Results for crystals that contain fluorine: maximum atomic spin moment and volume per atom

With PBEsol in SIESTA, the maximum atomic spin moment and volume per atom were calculated for 10 crystals that contain fluorine, and the table collects the results.

| crystal | structure | max. spin moment of an atom (μB) | volume per atom (Å³) |
|---|---|---|---|
| MnNF | Cmmm | 3.27 | 10.38 |
| NiF2 | rutile | 1.59 | 10.91 |
| ZnCuF4 | Cmmm | 0.71 | 11.48 |
| CuF | I4/mmm | 0.00 | 11.52 |
| FeF2 | rutile | 3.60 | 11.88 |
| FeF2 | P4_2/mnm | 3.66 | 11.89 |
| NiHgF3 | cubic perovskite | 1.68 | 12.29 |
| RbCoF3 | P4/mmm | 2.64 | 13.65 |
| KMnF3 | cubic perovskite | 4.47 | 14.45 |
| Cs2TlNiF6 | Fm-3m | 0.96 | 17.55 |

No evident pattern links the volume per atom to the maximum atomic spin moment among these crystals.